# Calculated minimum direct gaps of crystals of space group P3m1 that contain nitrogen

Listed below are 12 crystals of space group P3m1 that contain nitrogen together with their minimum direct gaps, as calculated with MS2 in GPAW 26.7.0. All structures were first relaxed with r2SCAN and then used as they were. The mean atomic mass is not a result of the calculations. It follows directly from the chemical formula.

| crystal | mean atomic mass (u) | minimum direct gap (eV) |
|---|---|---|
| AlGa4InN6 | 42.1 | 0.95 |
| Al5InN6 | 27.8 | 1.58 |
| AlInBN3 | 32.4 | 1.20 |
| AlGaBN3 | 24.9 | 3.61 |
| YAlBN3 | 28.1 | 2.20 |
| Al3GaIn2N6 | 38.7 | 0.83 |
| ScAlBN3 | 20.8 | 3.02 |
| GaB2N3 | 22.2 | 2.40 |
| GaB2PN2 | 25.1 | 1.18 |
| Al5GaN6 | 24.1 | 3.76 |
| AlB2PN2 | 17.9 | 1.77 |
| Al5BN6 | 19.1 | 4.62 |

In this set, no crystal exceeds Al5BN6 in minimum direct gap (4.62 eV), and none falls below Al3GaIn2N6 (0.83 eV). Crystals with a higher mean atomic mass mostly show a smaller minimum direct gap, even if a few do not follow this pattern. A counterexample is provided by AlGaBN3 and AlB2PN2. With a mean atomic mass of 24.9 u, AlGaBN3 lies above AlB2PN2 at 17.9 u, but its minimum direct gap, at 3.61 eV, is larger than the 1.77 eV found for AlB2PN2. It is instructive to look at AlGaBN3 and GaB2PN2. Their mean atomic mass hardly differs (24.9 u, 25.1 u), but the minimum direct gap of AlGaBN3 is 3.61 eV and that of GaB2PN2 is 1.18 eV.